# Table of maximum shift of a host atom, defect formation energy and outward shift of the neighbours for point defects in crystals that contain yttrium

For 13 point defects in crystals that contain yttrium, the maximum shift of a host atom, defect formation energy and outward shift of the neighbours were calculated with PET-MAD-S 1.6 in UPET 0.3.1 and are given in the table.

```
crystal	crystal structure	defect	max. shift of a host atom (Å)	defect formation energy (eV)	mean outward shift of neighbours (Å)
YScTa2Ga4As4	C222	Ta vacancy, cell of 23 atoms	0.30	2.058	0.166
YSe	I4/mmm	Y vacancy, −2% biaxial strain in the (001) plane, cell of 31 atoms	0.11	0.443	-0.087
YCu	CsCl type	Cu-on-Y antisite, cell of 32 atoms	0.44	1.938	0.100
YTlS2	R-3m	Y-on-Tl antisite, cell of 28 atoms	0.25	-1.089	-0.242
YC2	I4/mmm	Y vacancy, cell of 23 atoms	0.07	3.849	0.060
YCu5	P6/mmm	Y vacancy, cell of 35 atoms	0.21	2.079	-0.040
KYPt2P2	Pmm2	K vacancy, cell of 23 atoms	0.13	1.677	-0.081
YIn3N4	Pm-3m	N vacancy (next to 6 In), cell of 31 atoms	0.00	1.338	0.003
YSc2N3	P-3m1	Y vacancy, cell of 23 atoms	0.12	8.214	0.117
LuYSe2F2	R-3m	Lu vacancy, cell of 23 atoms	0.08	8.472	0.037
YHg	CsCl type	Hg vacancy, cell of 31 atoms	0.10	0.548	-0.019
YNbSi4	Amm2	Si-on-Nb antisite, cell of 30 atoms	0.28	3.760	-0.004
YGa2	P6/mmm	Ga vacancy, cell of 23 atoms	0.22	1.524	-0.225
```

The Ta vacancy in YScTa2Ga4As4 has the largest outward shift of the neighbours in the set, 0.166 Å, while the Y-on-Tl antisite in YTlS2 has the smallest outward shift of the neighbours, -0.242 Å. Crystals with a higher defect formation energy tend to have a larger outward shift of the neighbours. An exception appears when the Lu vacancy in LuYSe2F2 is compared with the Ta vacancy in YScTa2Ga4As4. With a defect formation energy of 8.472 eV against 2.058 eV, the Lu vacancy in LuYSe2F2 has the higher defect formation energy, while its outward shift of the neighbours (0.037 Å) is smaller than that of the Ta vacancy in YScTa2Ga4As4 (0.166 Å). Although the Ta vacancy in YScTa2Ga4As4 and the Y vacancy in YCu5 are close in defect formation energy (2.058 eV against 2.079 eV), their outward shifts of the neighbours are 0.166 Å and -0.040 Å.

Only neutral defects are included. Atoms added or removed are exchanged with the pure elements.